## Density and volume per atom of crystals of space group I-4m2 that contain silicon: calculated values

Calculations with SevenNet-l3i5 in SevenNet 0.13.0 were made for 11 crystals of space group I-4m2 that contain silicon, and the density and volume per atom obtained from them are listed below. Unlike the other columns, the mean atomic mass was not calculated but taken from the chemical formula.

| crystal | density (g/cm³) | mean atomic mass (u) | volume per atom (Å³) |
|---|---|---|---|
| GdPdRuSi2 | 8.196 | 84 | 17.1 |
| GdNiRuSi2 | 7.683 | 75 | 16.1 |
| Hf2SiGeO8 | 7.104 | 49 | 11.4 |
| LaMnRuSi2 | 6.617 | 70 | 17.6 |
| HfSi2SnO8 | 6.058 | 40 | 11.0 |
| ZrHfSi2O8 | 5.631 | 38 | 11.2 |
| Si2GeSnO8 | 5.057 | 31 | 10.3 |
| ZrSi2SnO8 | 4.879 | 33 | 11.2 |
| SiGe5 | 4.687 | 65 | 23.1 |
| TiSi2SnO8 | 4.641 | 29 | 10.5 |
| ScVSi2O8 | 3.750 | 23 | 10.3 |

No consistent rise or fall of the volume per atom appeared in the series TiSi2SnO8 10.5 Å³, ZrSi2SnO8 11.2 Å³, HfSi2SnO8 11.0 Å³, although only one element changed, down its group. Where the mean atomic mass was higher, the volume per atom was mostly larger too. This did not hold for GdPdRuSi2 and SiGe5. The mean atomic mass of GdPdRuSi2 was higher (84 u against 65 u), while its volume per atom was smaller (17.1 Å³ against 23.1 Å³). Splitting the table into the 7 crystals that contain oxygen and the rest gave mean values of the volume per atom of 10.8 Å³ and 18.5 Å³, respectively.